**Calculated work function, mean nearest-neighbour distance and density of states near the Fermi level of films with (110) faces that contain aluminium**

The following table contains 12 films with (110) faces that contain aluminium. For each, the work function, mean nearest-neighbour distance and density of states near the Fermi level were computed with PBEsol in GPAW.

| crystal | crystal structure | film | work function (eV) | mean nearest-neighbour distance (Å) | DOS within 0.2 eV of the Fermi level (states/eV per atom) |
|---|---|---|---|---|---|
| TaAl(110) | P4/mmm | 7.9 Å | 4.19 | 2.7736 | 0.611 |
| ZnAl2GaPd2(110) | – | 8 Å, Ga at the surface | 4.49 | 2.4887 | 0.441 |
| Al(110) | fcc | 11.4 Å | 4.18 | 2.8045 | 0.464 |
| Al2Pt(110) | antifluorite | 6.3 Å | 4.63 | 2.5092 | 0.532 |
| AlCu2Au(110) | Pmmm | 6.6 Å | 4.87 | 2.5711 | 0.359 |
| Cr4AlSi(110) | – | 8 Å, Si at the surface | 4.78 | 2.3480 | 0.853 |
| AlFe(110) | CsCl type | 6.0 Å | 4.81 | 2.4582 | 1.266 |
| TaAlRu2(110) | P4/mmm | 4.4 Å | 4.72 | 2.5572 | 0.935 |
| LuAlNiRe(110) | F-43m | 4.4 Å | 3.13 | 2.5342 | 0.948 |
| Mn2Al(110) | I4/mmm | 9.7 Å | 4.89 | 2.3415 | 0.855 |
| Al4Pt(110) | I4/m | 4.4 Å | 4.51 | 2.6111 | 0.571 |
| Sc2ZnAl(110) | Heusler | 7.1 Å | 4.00 | 2.8366 | 0.897 |

In this table, the density of states near the Fermi level shows no clear dependence on the mean nearest-neighbour distance. No crystal in the table exceeds the density of states near the Fermi level of AlFe(110), which is 1.266 states/eV per atom, and none falls below that of AlCu2Au(110), which is 0.359 states/eV per atom. Although the mean nearest-neighbour distance is almost identical for AlCu2Au(110) (2.5711 Å) and TaAlRu2(110) (2.5572 Å), the density of states near the Fermi level is 0.359 states/eV per atom for the former and 0.935 states/eV per atom for the latter.